The table lists the effective electron mass, band gap and mean nearest-neighbour distance of 6 crystals of space group Fm-3m, calculated with r2SCAN+D3(BJ) in GPAW. Unlike the other columns, the mean atomic mass follows from the chemical formula rather than from calculation.

| crystal | electron mass (mₑ) | band gap (eV) | mean nearest-neighbour distance (Å) | mean atomic mass (u) |
|---|---|---|---|---|
| Cs2SiF6 | 0.5 | 8.22 | 2.0313 | 45.32 |
| Cs2SnF6 | 0.7 | 6.90 | 2.2471 | 55.39 |
| RbKCd2F6 | 0.5 | 3.82 | 2.3750 | 46.34 |
| Cs2GeF6 | 0.6 | 7.30 | 2.1164 | 50.27 |
| K2NaAsCl6 | 0.6 | 3.37 | 2.7136 | 38.88 |
| K2SiF6 | 0.6 | 8.77 | 1.9537 | 24.47 |

Sorted by band gap, the crystals appear in the reverse of their order by mean nearest-neighbour distance, without exception. The mean nearest-neighbour distance ranges from 1.9537 Å for K2SiF6 to 2.7136 Å for K2NaAsCl6.